Crystals that contain oxygen and their maximum atomic spin moment, density and formation energy

Below you'll find 14 crystals that contain oxygen with their maximum atomic spin moment, density and formation energy. These are calculated values. The method was r2SCAN, run in the unnamed plane-wave code.

| crystal | structure | max. spin moment of an atom (μB) | density (g/cm³) | formation energy (eV/atom) |
|---|---|---|---|---|
| Ir3WO8 | Immm | 0.4 | 11.3 | −1.26 |
| Ba2NaRuO6 | Fm-3m | 0.5 | 5.9 | −2.03 |
| TiTaO4 | P-4m2 | 0.6 | 7.9 | −3.00 |
| LaTiAl2O6 | R32 | 0.8 | 5.5 | −3.22 |
| VP2O7 | P2_1 | 0.8 | 3.0 | −2.43 |
| NbV3O8 | Cm | 1.2 | 4.3 | −2.71 |
| Ca2GaOsO6 | Fm-3m | 1.3 | 6.3 | −2.21 |
| Ca2LaRuO6 | R-3 | 1.6 | 4.9 | −2.62 |
| Nb3VO8 | Cmmm | 1.8 | 5.5 | −2.81 |
| SrMnTeO6 | P312 | 2.6 | 5.0 | −2.05 |
| BaSrFe6O8 | Immm | 3.3 | 4.8 | −1.67 |
| V2MnCdO7 | C2 | 4.0 | 4.4 | −2.30 |
| Ba2MnMoO6 | I4/mmm | 4.1 | 6.3 | −2.68 |
| Gd2O3 | Ia-3 | 6.9 | 7.6 | −3.72 |

Sorting by formation energy doesn't bring the maximum atomic spin moment into any clear order. For formation energy, Ir3WO8 is at the top with −1.26 eV/atom. Gd2O3 is at the bottom with −3.72 eV/atom. NbV3O8 has a formation energy of −2.71 eV/atom and Ba2MnMoO6 one of −2.68 eV/atom, nearly the same. The maximum atomic spin moment is 1.2 μB for NbV3O8 but 4.1 μB for Ba2MnMoO6.